The table below lists the calculated density, volume per atom and lattice parameter c of 9 crystals of space group R3 that contain oxygen, obtained with PET-MAD-S 1.6 in UPET. Keep in mind that the mean atomic mass follows from the formula alone.

| crystal | density (g/cm³) | volume per atom (Å³) | c (Å) | mean atomic mass (u) |
|---|---|---|---|---|
| Li7TaO6 | 4.2 | 9.1 | 14.59 | 23.3 |
| MgCdGe2O6 | 6.0 | 10.5 | 14.26 | 37.8 |
| Zn2GeSnO6 | 6.5 | 10.6 | 13.88 | 41.8 |
| MgCdW2O6 | 8.9 | 11.3 | 16.00 | 60.0 |
| MgCdSn2O6 | 6.5 | 12.1 | 14.42 | 47.0 |
| MgCdPb2O6 | 8.2 | 13.1 | 14.61 | 64.7 |
| ScIn3O6 | 6.5 | 12.5 | 14.53 | 48.5 |
| ScGa2InO6 | 6.1 | 10.8 | 13.79 | 39.5 |
| Ti2AlCuO6 | 4.8 | 9.8 | 13.47 | 28.2 |

Reading down the column, MgCdPb2O6 has the largest volume per atom, 13.1 Å³, and Li7TaO6 the smallest, 9.1 Å³. Volume per atom and mean atomic mass tend to move together here, a larger volume per atom mostly coming with a higher mean atomic mass. MgCdSn2O6 runs against this trend. Its volume per atom is larger than that of MgCdW2O6 (12.1 Å³ against 11.3 Å³), yet its mean atomic mass is lower (47.0 u against 60.0 u). Averaged over the 4 crystals that contain cadmium, the volume per atom comes to 11.8 Å³, compared with 10.6 Å³ for the rest.